## Crystals that contain strontium, calculated densities of states near the Fermi level

For 10 crystals that contain strontium, the densities of states near the Fermi level given below were calculated with LDA, using SIESTA 5.4.2. These calculations used structures relaxed in advance with r2SCAN. Values of the mean atomic mass were not calculated but follow from the composition stated in the formula.

| crystal | structure | mean atomic mass (u) | DOS within 0.2 eV of the Fermi level (states/eV per atom) |
|---|---|---|---|
| Sr2InPd2 | C2/c | 101 | 0.434 |
| SrIrGe3 | I4mm | 100 | 0.344 |
| SrPd2SbAs | I4mm | 99 | 0.391 |
| SrPdGe3 | I4mm | 82 | 0.368 |
| SrNiGe3 | I4mm | 73 | 0.345 |
| Sr2NbBiO6 | P4/mmm | 57 | 0.124 |
| Sr2CuWO6 | I4/m | 52 | 0.316 |
| NaSrNbBiO6 | F-43m | 51 | 0.175 |
| Sr2NbSnO6 | P4/mmm | 48 | 0.332 |
| Sr2ZrNbO6 | P4/mmm | 46 | 0.213 |

- Of the crystals listed, Sr2InPd2 has the highest density of states near the Fermi level (0.434 states/eV per atom) and Sr2NbBiO6 the lowest (0.124 states/eV per atom).
- A higher mean atomic mass tends to accompany a higher density of states near the Fermi level, though not in every case.
- Sr2NbBiO6 and Sr2NbSnO6 are one exception. Sr2NbBiO6 has the higher mean atomic mass of the two, 57 u compared with 48 u, while its density of states near the Fermi level, 0.124 states/eV per atom, is lower than that of Sr2NbSnO6, 0.332 states/eV per atom.
- Sr2CuWO6 and NaSrNbBiO6 differ little in mean atomic mass, 52 u compared with 51 u, but considerably in density of states near the Fermi level, 0.316 states/eV per atom compared with 0.175 states/eV per atom.
- The mean density of states near the Fermi level is 0.211 states/eV per atom for the 4 crystals that contain niobium and 0.366 states/eV per atom for the rest.

Whether each of these crystals can be prepared is not determined by such calculations. Some are known only as theoretical structures.